The table below lists the distance to the site's neighbours, density of states near the Fermi level and change in volume per atom of 10 point defects in crystals that contain aluminium, all calculated with PBE in Quantum ESPRESSO.

| crystal | crystal structure | defect | mean distance to neighbours (Å) | DOS within 0.4 eV of the Fermi level (states/eV per atom) | change in volume (%) |
|---|---|---|---|---|---|
| Hf3Al4C6 | R-3m | 25% Sn | 2.2077 | 0.08 | 4.8 |
| Hf2Al4C5 | R-3m | 25% In | 2.2816 | 0.13 | 5.8 |
| AlIn3P2N2 | Cmm2 | 16.7% Hg | 2.4572 | 0.16 | −0.1 |
| AlRh | CsCl type | Cu-doped, cell of 32 atoms | 2.6286 | 0.23 | −0.3 |
| Al3Ru2 | I4/mmm | 6.67% Ga | 2.7940 | 0.34 | 0.1 |
| Al | fcc | 12.5% In | 2.9348 | 0.41 | 8.4 |
| Al2CoRu | Heusler | Mn-doped, cell of 32 atoms | 2.5896 | 0.44 | 0.0 |
| Al4W | I4/m | Ta-doped, cell of 25 atoms | 2.8275 | 0.46 | 1.2 |
| CaAl2 | cubic Laves | 25% La | 3.3764 | 0.53 | 1.4 |
| Al4RuMo | Cmmm | In-doped, cell of 36 atoms | 2.9376 | 0.82 | 1.4 |

Density of states near the Fermi level and distance to the site's neighbours tend to move together here. The crystals with a higher density of states near the Fermi level mostly show a larger distance to the site's neighbours. This does not hold for Mn-doped Al2CoRu and Al3Ru2 with 6.67% Ga, though: the density of states near the Fermi level of Mn-doped Al2CoRu is higher (0.44 states/eV per atom compared with 0.34 states/eV per atom), yet its distance to the site's neighbours is smaller than that of Al3Ru2 with 6.67% Ga (2.5896 Å compared with 2.7940 Å). The distance to the site's neighbours runs from 2.2077 Å for Hf3Al4C6 with 25% Sn up to 3.3764 Å for CaAl2 with 25% La.